Films that contain zinc: ionisation energy, minimum direct gap and electron affinity

The 6 films that contain zinc in the table below were treated with sX-LDA in VASP, and their calculated ionisation energy, minimum direct gap and electron affinity are listed. The geometries were taken from earlier relaxations performed with PBEsol.

```
crystal                crystal structure                     film  ionisation energy (eV)  minimum direct gap (eV)  electron affinity (eV)
Zn7Al7P5S7N2(11-20)                    –   13 Å, N at the surface                   5.907                    2.332                    3.60
Zn7Al7Sb2P5S7(11-20)                   –  13 Å, Sb at the surface                   6.011                    2.008                    4.13
ZnBe3Cd2Te3Se3(10-10)               P31m                    6.1 Å                   6.221                    2.639                    3.58
Zn7Al7As2P5S7(11-20)                   –  13 Å, As at the surface                   6.329                    2.365                    4.18
ZnAlPS(11-20)                          –   13 Å, P at the surface                   6.344                    2.380                    4.17
ZnSnF6(10-10)                        R-3                    6.0 Å                  10.965                    4.739                    6.23
```

A higher ionisation energy is, on the whole, accompanied by a larger minimum direct gap. This tendency is not without exceptions. Zn7Al7Sb2P5S7(11-20) has a higher ionisation energy than Zn7Al7P5S7N2(11-20) (6.011 eV against 5.907 eV), yet its minimum direct gap is smaller (2.008 eV against 2.332 eV). ZnSnF6(10-10) shows the largest minimum direct gap (4.739 eV) and Zn7Al7Sb2P5S7(11-20) the smallest (2.008 eV).